For 8 films that contain titanium, the mean nearest-neighbour distance, surface energy, work function and density of states near the Fermi level were calculated in the unnamed plane-wave code at the PBEsol level and are listed in the table.

<table>
<tr><th>crystal</th><th>crystal structure</th><th>film</th><th>mean nearest-neighbour distance (Å)</th><th>surface energy (J/m²)</th><th>work function (eV)</th><th>DOS within 0.2 eV of the Fermi level (states/eV per atom)</th></tr>
<tr><td>Ti2CN(010)</td><td>C2/m</td><td>7.5 Å</td><td>2.038</td><td>3.5</td><td>3.7</td><td>0.4</td></tr>
<tr><td>Ti2GaC(11-20)</td><td>P6_3/mmc</td><td>4.6 Å</td><td>2.193</td><td>2.6</td><td>3.7</td><td>0.8</td></tr>
<tr><td>ZrTiSi2(100)</td><td>Pmn2_1</td><td>9.2 Å</td><td>2.494</td><td>2.1</td><td>3.7</td><td>0.5</td></tr>
<tr><td>TiAl2(100)</td><td>Cmmm</td><td>7.8 Å</td><td>2.731</td><td>1.9</td><td>4.3</td><td>0.8</td></tr>
<tr><td>TiAlAg2(110)</td><td>P4/mmm</td><td>4.2 Å</td><td>2.660</td><td>1.4</td><td>4.3</td><td>0.8</td></tr>
<tr><td>TiNi2Pt2Mo(010)</td><td>Cm</td><td>4.1 Å</td><td>2.457</td><td>2.6</td><td>4.6</td><td>1.2</td></tr>
<tr><td>TiTaSi4(010)</td><td>Amm2</td><td>3.5 Å</td><td>2.471</td><td>2.3</td><td>4.7</td><td>1.0</td></tr>
<tr><td>TiW7(010)</td><td>Cmmm</td><td>8.9 Å</td><td>2.677</td><td>3.4</td><td>4.9</td><td>0.8</td></tr>
</table>

Sorting by work function roughly sorts by density of states near the Fermi level too: a larger work function mostly goes with a higher density of states near the Fermi level. TiW7(010) and TiNi2Pt2Mo(010) break the pattern. TiW7(010) has the larger work function, 4.9 eV to 4.6 eV, but its density of states near the Fermi level is lower, 0.8 states/eV per atom to 1.2 states/eV per atom.